### Elastic constant C44, density, band gap and shear modulus of crystals that contain aluminium

Here we have 13 crystals that contain aluminium, and the table gives their elastic constant C44, density, band gap and shear modulus as we calculate them with PBEsol in VASP.

\begin{tabular}{lrrrrr}
\hline
crystal & structure & C44 (GPa) & density (g/cm³) & band gap (eV) & shear modulus (GPa) \\
\hline
AlAg & R-3m & 41.86 & 6.926 & 0.0 & 39.99 \\
NbAlMoC & P-6m2 & 149.88 & 6.909 & 0.0 & 127.45 \\
NbAlC2 & R-3m & 93.48 & 5.782 & 0.0 & 140.09 \\
AlInBiP & P3m1 & 18.79 & 5.574 & 0.0 & 23.99 \\
Al2NiO4 & spinel & 96.22 & 4.464 & 0.0 & 55.45 \\
Al5BSb6 & P3m1 & 23.92 & 4.419 & 0.0 & 29.44 \\
Al2TeC & R3m & 19.25 & 4.234 & 0.0 & 32.37 \\
ZnAl2SiAs4 & I-42m & 53.69 & 4.188 & 1.2 & 41.29 \\
Al5Co & R-3c & 8.29 & 3.749 & 0.0 & 22.14 \\
BaAl4 & I4/mmm & 33.43 & 3.537 & 0.0 & 34.38 \\
NaAlSe2 & I-42d & 17.21 & 3.348 & 2.5 & 9.30 \\
Al4GaP5 & I-4 & 60.96 & 2.707 & 1.5 & 47.04 \\
KAlSi & half-Heusler & 6.65 & 2.114 & 0.3 & 15.24 \\
\hline
\end{tabular}

Shear modulus and elastic constant C44 tend to move together here: a higher shear modulus usually comes with a higher elastic constant C44. Compare NbAlC2 with NbAlMoC. With 140.09 GPa against 127.45 GPa, NbAlC2 has the higher shear modulus, yet its elastic constant C44 of 93.48 GPa comes out lower than the 149.88 GPa we find for NbAlMoC. The shear modulus runs from 9.30 GPa for NaAlSe2 up to 140.09 GPa for NbAlC2.